We calculated the distance to the site's neighbours and change in volume per atom of 6 point defects in crystals that contain indium. The method was PW91, and the program was SIESTA 5.4.2.

```
crystal   crystal structure                      defect  mean distance to neighbours (Å)  change in volume (%)
AlIn2As3               P3m1  Ge-doped, cell of 24 atoms                           2.6338                 1.433
Sr2InPd2               C2/c                    8.33% Ag                           2.8589                 0.955
GaIn4Te5               R-3m                    6.67% Br                           3.2472                 0.622
ScInN2             I4_1/amd                    12.5% Cd                           2.3906                 0.205
InSb            zinc blende  Sn-doped, cell of 32 atoms                           2.8339                 0.004
AlIn5Sb6                 Cm                    6.67% Cd                           2.8339                -0.151
```

Of all crystals here, Ge-doped AlIn2As3 has the largest change in volume per atom. Its value is 1.433 %. The smallest change in volume per atom belongs to AlIn5Sb6 with 6.67% Cd, with -0.151 %. The distance to the site's neighbours does not follow the change in volume per atom in any clear way here.